**On the band gaps of crystals that contain tellurium**

The following table gives the calculated band gaps of 19 crystals that contain tellurium. The calculations were carried out with PBE0 in VASP 6.6.1. All calculations were performed on structures that had been relaxed with PBE beforehand. Unlike the other quantities, the mean atomic mass follows from the formula and is not a calculated result.

| crystal | band gap (eV) | mean atomic mass (u) |
|---|---|---|
| HgTe (wurtzite) | 0.60 | 164.1 |
| CdHgTeSe (R3m) | 0.89 | 129.9 |
| GeSn2Te3 (P-3m1) | 0.93 | 115.5 |
| HgSnPb4Te6 (P-3m1) | 1.01 | 159.5 |
| HgCdTe2 (P3m1) | 1.07 | 142.1 |
| HgZnTe2 (P3m1) | 1.27 | 130.3 |
| GeTe (R3m) | 1.42 | 100.1 |
| MgHgTeSe (Pmm2) | 1.76 | 107.9 |
| Mg2Hg2Te3Se (Pmm2) | 1.84 | 113.9 |
| Mg2ZnHgTe4 (R3m) | 1.94 | 103.1 |
| CdTe (zinc blende) | 1.97 | 120.0 |
| ZnCdTeSe (Pmm2) | 1.99 | 96.1 |
| PbTe (P6_3/mmc) | 2.28 | 167.4 |
| BeCdTeSe (Pmm2) | 2.43 | 82.0 |
| Zn5Te3Se2 (I-4m2) | 2.44 | 86.8 |
| Mg2Pb2TeSe3 (P3m1) | 2.74 | 103.4 |
| TaAg3Te2S2 (Cmm2) | 2.83 | 103.0 |
| SrLi3ScTe4 (P-43m) | 3.54 | 73.8 |
| MgTe (wurtzite) | 3.81 | 76.0 |

A tendency is seen for the mean atomic mass to decrease as the band gap increases: crystals with a larger band gap mostly show a lower mean atomic mass. The tendency does not hold for PbTe and GeSn2Te3. Here PbTe has the larger band gap (2.28 eV, against 0.93 eV for GeSn2Te3), but its mean atomic mass, 167.4 u, is higher than the 115.5 u found for GeSn2Te3.